Using VASP 6.6.1, I obtained the band gaps of 11 crystals of space group P2_1/c that contain oxygen at the r2SCAN level. These calculated values are listed in the table. The crystal structures were relaxed beforehand with PBE. The mean atomic mass follows from the formula and does not depend on the calculations.

| crystal | mean atomic mass (u) | band gap (eV) |
|---|---|---|
| WPbO4 | 75.8 | 2.84 |
| TaNO | 70.3 | 2.29 |
| HfO2 | 70.2 | 4.53 |
| TaMoO4 | 56.8 | 0.00 |
| TiWO4 | 49.3 | 0.00 |
| HfSiO4 | 45.1 | 3.59 |
| ZrO2 | 41.1 | 4.12 |
| SnSiO4 | 35.1 | 2.51 |
| TiO2 | 26.6 | 2.71 |
| TiSiO4 | 23.3 | 1.87 |
| Li2SO4 | 15.7 | 6.74 |

The band gap increases steadily along the series TiO2 2.71 eV, ZrO2 4.12 eV, HfO2 4.53 eV, in which a single element moves down its group. Across this set, the band gap does not follow the mean atomic mass in any clear way.